For 10 films with (010) faces that contain antimony, the electron affinity, mean nearest-neighbour distance and band gap were computed at the r2SCAN level with the unnamed code. The values are given in the table.

\begin{tabular}{lrrrrr}
\hline
crystal & crystal structure & film & electron affinity (eV) & mean nearest-neighbour distance (Å) & band gap (eV) \\
\hline
Sr2MgSb2(010) & Cmc2\_1 & 8.8 Å & 2.05 & 3.0129 & 1.2 \\
NaCdSb(010) & Pnma & 4.7 Å & 3.04 & 2.8947 & 0.9 \\
In5Sb2AsP2(010) & Cm & 4.4 Å & 3.53 & 2.5723 & 1.8 \\
CdSb(010) & Pbca & 8.4 Å & 3.71 & 2.7972 & 1.0 \\
AlGaIn2Sb4(010) & Cm & 4.5 Å & 3.72 & 2.6635 & 1.4 \\
AlIn4Sb5(010) & Cm & 9.1 Å & 3.79 & 2.7619 & 1.1 \\
AlGa2SbP2(010) & – & 12 Å, Sb at the surface & 4.13 & 2.3776 & 0.5 \\
AgSbSe(010) & Pnma & 6.4 Å & 4.13 & 2.5530 & 1.0 \\
Ga3In3Sb2As4(010) & Cm & 6.4 Å & 4.47 & 2.5358 & 0.3 \\
Al2Ga3InSb6(010) & Cm & 6.6 Å & 4.66 & 2.6694 & 0.3 \\
\hline
\end{tabular}

The calculations placed Al2Ga3InSb6(010) at the top of the range in electron affinity, with 4.66 eV, and Sr2MgSb2(010) at the bottom, with 2.05 eV. Crystals with a larger band gap mostly showed a smaller electron affinity. Against this tendency, the band gap of AlGaIn2Sb4(010) (1.4 eV) exceeded that of NaCdSb(010) (0.9 eV), while the electron affinity of AlGaIn2Sb4(010), at 3.72 eV, was larger than that of NaCdSb(010), at 3.04 eV. The 4 crystals that contain gallium had a mean electron affinity of 4.25 eV, compared with 3.38 eV for the others.